**Calculated maximum zone-centre phonon frequency without LO shift, volume per atom, density and static permittivity for crystals of two elements**

Calculations with PBEsol+D3(BJ)-ATM in the unnamed plane-wave code were carried out for 7 crystals of two elements, and the resulting maximum zone-centre phonon frequency without LO shift, volume per atom, density and static permittivity are collected in the table.

| crystal | structure | max. phonon at Γ, no LO shift (cm⁻¹) | volume per atom (Å³) | density (g/cm³) | static relative permittivity |
|---|---|---|---|---|---|
| MgH2 | rutile | 1516 | 9.750 | 1.49 | 10.77 |
| BeS | zinc blende | 596 | 13.841 | 2.46 | 7.15 |
| MgCl2 | rutile | 322 | 21.020 | 2.51 | 7.42 |
| MgS | rock salt | 264 | 16.854 | 2.78 | 13.40 |
| MgF2 | rutile | 511 | 10.822 | 3.19 | 5.34 |
| MgBr2 | rutile | 285 | 25.395 | 4.01 | 8.73 |
| ThO2 | fluorite | 459 | 14.120 | 10.35 | 19.26 |

In terms of volume per atom, MgBr2 comes out on top with 25.395 Å³, and MgH2 at the bottom with 9.750 Å³. Maximum zone-centre phonon frequency without LO shift and volume per atom run roughly against each other: the crystals with a higher maximum zone-centre phonon frequency without LO shift mostly have a smaller volume per atom.

An exception is found for BeS and MgF2: BeS has the higher maximum zone-centre phonon frequency without LO shift of the two (596 cm⁻¹ against 511 cm⁻¹), yet its volume per atom is larger (13.841 Å³ against 10.822 Å³). The series MgF2 10.822 Å³, MgCl2 21.020 Å³, MgBr2 25.395 Å³ differs only in one element, taken from successive rows of the same group. The volume per atom rises steadily along it.